## Calculated effective hole mass, effective electron mass and formation energy for crystals of space group Pm

The following 11 crystals of space group Pm were calculated with PBE. The program was CP2K. The table shows their effective hole mass, effective electron mass and formation energy.

| crystal | hole mass (mₑ) | electron mass (mₑ) | formation energy (eV/atom) |
|---|---|---|---|
| AlIn2BN4 | 0.4 | 0.1 | −0.13 |
| BaSr7Zn4S12 | 0.7 | 0.3 | −1.70 |
| Cd3PbSe2S2 | 0.9 | 0.2 | −0.57 |
| YGa2BN4 | 1.3 | 0.2 | −0.61 |
| HfSi2Ge2SnN8 | 1.5 | 0.3 | −0.49 |
| MoSnO5 | 2.1 | 0.5 | −1.50 |
| TaNb2VO10 | 2.3 | 2.1 | −2.56 |
| YAl3O6 | 2.8 | 0.7 | −3.02 |
| ScAl2GaN4 | 2.9 | 0.3 | −1.19 |
| Al3InO6 | 3.0 | 0.3 | −2.41 |
| ZrGe3O8 | 7.1 | 0.6 | −1.86 |

On the whole, the effective electron mass is smaller where the formation energy is higher. This is a tendency, not a law. Compare MoSnO5 and Al3InO6. The formation energy of MoSnO5 is higher, at −1.50 eV/atom against −2.41 eV/atom. Yet its effective electron mass is larger: 0.5 mₑ against 0.3 mₑ. Another exception appears when HfSi2Ge2SnN8 is compared with YGa2BN4. HfSi2Ge2SnN8 has a higher formation energy (−0.49 eV/atom against −0.61 eV/atom). Its effective electron mass is still larger (0.3 mₑ against 0.2 mₑ).